Table of point defects in crystals that contain oxygen with their gap between filled and empty levels and defect formation energy

I calculated the gap between filled and empty levels and defect formation energy for 14 point defects in crystals that contain oxygen with PBE, using Quantum ESPRESSO 7.5, and put the results in the table below.

| crystal | crystal structure | defect | gap between filled and empty levels (eV) | defect formation energy (eV) |
|---|---|---|---|---|
| ZrHf3O8 | I-42m | Hf vacancy (site 1 of 2), cell of 23 atoms | 3.293 | 14.0 |
| LaYO3 | Cm | La vacancy, +4.5% biaxial strain in the (10-10) plane, cell of 29 atoms | 0.000 | 11.6 |
| MgZn3O4 | Pm | Zn vacancy (site 1 of 3), cell of 31 atoms | 0.000 | 5.5 |
| Li2TaNbO6 | Amm2 | O vacancy (next to 2 Li and 1 Ta), cell of 29 atoms | 1.073 | 5.4 |
| ZrSO | P4/nmm | O vacancy, cell of 23 atoms | 1.084 | 4.3 |
| CrInH2O4 | Pm | In vacancy, cell of 31 atoms | 0.256 | 3.3 |
| ZnIn4CdO8 | F-43m | Zn-on-In antisite, cell of 28 atoms | 0.000 | 2.3 |
| BaZrO3 | I4/mcm | H interstitial, cell of 31 atoms | 0.000 | 2.2 |
| Ca2Pt3O8 | R-3m | Cu interstitial, cell of 27 atoms | 0.000 | 2.0 |
| HfTiO4 | P2_1/m | H interstitial, cell of 25 atoms | 0.000 | 1.4 |
| TiO2 | Pbcn | H interstitial, cell of 25 atoms | 0.000 | 0.6 |
| Zr2HfTiO8 | P-42m | Hf-on-Zr antisite, cell of 24 atoms | 3.368 | −0.3 |
| Zn2GeSnO6 | R3 | Li interstitial, cell of 41 atoms | 0.000 | −0.6 |
| LiCuO | Cmme | Li-on-Cu antisite, cell of 24 atoms | 1.330 | −1.7 |

In this set, knowing the defect formation energy doesn't tell you much about the gap between filled and empty levels. The highest defect formation energy here belongs to the Hf vacancy in ZrHf3O8, at 14.0 eV. The lowest defect formation energy belongs to the Li-on-Cu antisite in LiCuO, at −1.7 eV. Defect energies are for neutral defects, with atoms exchanged with the pure elements.